The mean nearest-neighbour distance, density and formation energy of crystals of two elements compared

Consider the 10 crystals of two elements in the table below, whose mean nearest-neighbour distance, density and formation energy have been obtained from PBEsol calculations run in the unnamed plane-wave code.

<table>
<tr><th>crystal</th><th>mean nearest-neighbour distance (Å)</th><th>density (g/cm³)</th><th>formation energy (eV/atom)</th></tr>
<tr><td>SiO2 (C222_1)</td><td>1.614</td><td>2.2</td><td>−2.8515</td></tr>
<tr><td>Cu2O (Cmcm)</td><td>1.851</td><td>6.2</td><td>−0.2860</td></tr>
<tr><td>RhP2 (P2_1/c)</td><td>2.248</td><td>6.3</td><td>−0.4708</td></tr>
<tr><td>CoSi2 (fluorite)</td><td>2.300</td><td>5.1</td><td>−0.5799</td></tr>
<tr><td>Cr3Se4 (P-1)</td><td>2.466</td><td>6.3</td><td>−0.4601</td></tr>
<tr><td>Cu3Sn (Pmmn)</td><td>2.595</td><td>9.3</td><td>−0.0177</td></tr>
<tr><td>BaGe5 (P6/mmm)</td><td>2.761</td><td>6.3</td><td>−0.2490</td></tr>
<tr><td>NbPd2 (Immm)</td><td>2.777</td><td>11.1</td><td>−0.4611</td></tr>
<tr><td>Sn3Pb (I-42d)</td><td>3.029</td><td>8.3</td><td>0.0173</td></tr>
<tr><td>BaPb5 (P6/mmm)</td><td>3.315</td><td>10.2</td><td>−0.2765</td></tr>
</table>

The density and the mean nearest-neighbour distance tend to rise together: where the density is higher, the mean nearest-neighbour distance is usually larger too. A case that runs against it is Cu2O, whose density of 6.2 g/cm³ exceeds the 5.1 g/cm³ of CoSi2, while its mean nearest-neighbour distance of 1.851 Å is smaller than the value for CoSi2, 2.300 Å.